For 15 crystals of space group R-3m we calculated elastic constant C12, density and elastic constant C33 with PET-OMat-S+D3(BJ), using UPET 0.3.1, and collected the results in the table. The mean atomic mass is fixed by the chemical formula rather than computed.

<table>
<tr><th>crystal</th><th>C12 (GPa)</th><th>mean atomic mass (u)</th><th>density (g/cm³)</th><th>C33 (GPa)</th></tr>
<tr><td>CsPt2Te3</td><td>22.6</td><td>150.98</td><td>7.8</td><td>21.99</td></tr>
<tr><td>NiO2</td><td>42.1</td><td>30.23</td><td>4.7</td><td>24.32</td></tr>
<tr><td>Zn3CdCl8</td><td>27.3</td><td>49.35</td><td>3.7</td><td>24.78</td></tr>
<tr><td>LiInCl4</td><td>36.9</td><td>43.93</td><td>3.3</td><td>36.82</td></tr>
<tr><td>P2Se3</td><td>30.7</td><td>59.77</td><td>4.8</td><td>39.01</td></tr>
<tr><td>Sb2Se3</td><td>27.7</td><td>96.09</td><td>6.0</td><td>46.97</td></tr>
<tr><td>Sc2Se3</td><td>25.2</td><td>65.37</td><td>4.6</td><td>53.94</td></tr>
<tr><td>Bi2Te3</td><td>24.5</td><td>160.15</td><td>7.9</td><td>54.11</td></tr>
<tr><td>Li2HCl</td><td>28.6</td><td>12.58</td><td>1.7</td><td>69.04</td></tr>
<tr><td>BaNb2P2O11</td><td>68.7</td><td>35.07</td><td>3.9</td><td>96.36</td></tr>
<tr><td>MgPbN2</td><td>92.5</td><td>64.88</td><td>8.7</td><td>258.76</td></tr>
<tr><td>MgSnN2</td><td>97.3</td><td>42.76</td><td>6.3</td><td>326.10</td></tr>
<tr><td>Sc2AlInN4</td><td>125.7</td><td>35.97</td><td>5.5</td><td>417.17</td></tr>
<tr><td>MgGeN2</td><td>97.8</td><td>31.24</td><td>5.5</td><td>435.13</td></tr>
<tr><td>SiGe5N8</td><td>114.7</td><td>35.95</td><td>6.2</td><td>566.33</td></tr>
</table>

There is a tendency for the elastic constant C12 to be higher in crystals whose elastic constant C33 is higher. The tendency does not hold for Bi2Te3 and NiO2. The elastic constant C33 of Bi2Te3 is higher, at 54.11 GPa against 24.32 GPa, but its elastic constant C12 is lower: 24.5 GPa against 42.1 GPa. For the 5 crystals that contain nitrogen, the mean elastic constant C12 is 105.6 GPa. For all other crystals it is 33.4 GPa.